**Computed distance to the site's neighbours and change in volume per atom for point defects in crystals that contain aluminium**

Listed here are distance to the site's neighbours and change in volume per atom for 8 point defects in crystals that contain aluminium. The values were obtained from calculations with r2SCAN in VASP.

```
crystal      crystal structure                      defect  mean distance to neighbours (Å)  change in volume (%)
Al2CdSnO6                P-3m1  Bi-doped, cell of 40 atoms                           2.3268                  -2.9
Al3In2As3P2                R3m  Si-doped, cell of 30 atoms                           2.4537                   0.7
Al2AsP                      Pm                     8.33% S                           2.4607                  -0.4
Al4GaSb5                  Imm2  Ge-doped, cell of 30 atoms                           2.4769                  -1.5
AlGa5As6                  P3m1  Hg-doped, cell of 36 atoms                           2.6016                   1.1
AlIn3S6                     R3  Sn-doped, cell of 30 atoms                           2.6966                   0.9
AlGaInAs3                 P3m1  Pb-doped, cell of 24 atoms                           2.7333                   2.1
TiAl3                   I4/mmm                    4.17% Hg                           2.8186                   1.1
```

TiAl3 with 4.17% Hg shows the largest distance to the site's neighbours of the table and Bi-doped Al2CdSnO6 the smallest. Where the distance to the site's neighbours is larger, the change in volume per atom is usually larger too. One exception is given by Ge-doped Al4GaSb5 and Si-doped Al3In2As3P2, with values of distance to the site's neighbours of 2.4769 Å and 2.4537 Å and values of change in volume per atom of -1.5 % and 0.7 %. Here the crystal with the larger distance to the site's neighbours, Ge-doped Al4GaSb5, has the smaller change in volume per atom.